The bulk modulus, shear modulus, transverse speed of sound and birefringence shown here for 15 crystals of space group P4/mmm come from PBEsol calculations run in VASP.

```
crystal,bulk modulus (GPa),shear modulus (GPa),transverse speed of sound (km/s),"birefringence, extraordinary less ordinary index"
Ca2TiSiO6,202.33,132.0,5.699,-0.095
BaSrTi2O6,182.17,115.2,4.504,0.002
BaSrHf2O6,174.24,106.1,3.638,0.001
Ba2TiSnO6,164.27,104.9,3.942,-0.032
Ba2ZrHfO6,168.03,104.1,3.748,-0.001
BaSrZr2O6,163.40,95.2,4.052,0.001
SrCaO2,102.86,67.6,3.962,0.001
K2AlF5,29.38,15.8,2.480,0.025
NaLiBr2,24.56,14.6,2.074,0.000
CsNaF2,30.20,13.9,1.934,-0.010
Na2BrCl,23.97,13.6,2.209,-0.006
CsKF2,28.38,13.1,1.871,-0.003
NaAgCl2,40.74,13.0,1.795,0.007
K2ICl,14.06,7.3,1.664,-0.013
Rb2IBr,12.14,5.9,1.301,-0.011
```

The highest birefringence in the table belongs to K2AlF5, at 0.025, and the lowest birefringence belongs to Ca2TiSiO6, at -0.095. There is no clear connection between the bulk modulus and the birefringence for these crystals. The 3 crystals that contain titanium have a mean birefringence of -0.042, the others one of -0.001.